**The effective hole mass and effective electron mass of crystals of space group Pmn2_1**

The table below gives the effective hole mass and effective electron mass of 11 crystals of space group Pmn2_1, calculated with PBE in GPAW. Unlike the other columns, the mean atomic mass needs no calculation, since the formula alone fixes it.

```json
[
  {"crystal": "TiGeO4", "hole mass (mₑ)": 1.775, "mean atomic mass (u)": 31, "electron mass (mₑ)": 0.572},
  {"crystal": "Al4SiGeS10", "hole mass (mₑ)": 1.890, "mean atomic mass (u)": 33, "electron mass (mₑ)": 0.396},
  {"crystal": "GeSnO4", "hole mass (mₑ)": 1.516, "mean atomic mass (u)": 43, "electron mass (mₑ)": 0.172},
  {"crystal": "WSnO5", "hole mass (mₑ)": 2.443, "mean atomic mass (u)": 55, "electron mass (mₑ)": 0.737},
  {"crystal": "Zn6TeCN2", "hole mass (mₑ)": 0.346, "mean atomic mass (u)": 56, "electron mass (mₑ)": 0.127},
  {"crystal": "HfNF", "hole mass (mₑ)": 0.885, "mean atomic mass (u)": 70, "electron mass (mₑ)": 0.882},
  {"crystal": "Cs2InAuCl6", "hole mass (mₑ)": 3.634, "mean atomic mass (u)": 79, "electron mass (mₑ)": 0.642},
  {"crystal": "TaNbSe5", "hole mass (mₑ)": 0.642, "mean atomic mass (u)": 96, "electron mass (mₑ)": 0.727},
  {"crystal": "OsAsP", "hole mass (mₑ)": 1.061, "mean atomic mass (u)": 99, "electron mass (mₑ)": 0.798},
  {"crystal": "Cs2InAuBr6", "hole mass (mₑ)": 1.692, "mean atomic mass (u)": 106, "electron mass (mₑ)": 0.484},
  {"crystal": "Cs2InAuI6", "hole mass (mₑ)": 0.988, "mean atomic mass (u)": 134, "electron mass (mₑ)": 0.386}
]
```

Of all the crystals listed, HfNF has the largest effective electron mass (0.882 mₑ) and Zn6TeCN2 the smallest (0.127 mₑ). For this set of crystals, mean atomic mass and effective electron mass appear to be unrelated. The mean atomic mass hardly differs between WSnO5 (55 u) and Zn6TeCN2 (56 u). The effective electron mass, on the other hand, does: 0.737 mₑ against 0.127 mₑ. Consider Cs2InAuCl6 0.642 mₑ, Cs2InAuBr6 0.484 mₑ, Cs2InAuI6 0.386 mₑ. One element is replaced by the next one down its group each time, and each time the effective electron mass goes down. The mean effective electron mass is 0.380 mₑ for the 3 crystals that contain germanium and 0.598 mₑ for all the others.

Not every crystal in this list is necessarily one that can be made. Calculations like these do not decide that, and some of the crystals exist only on paper.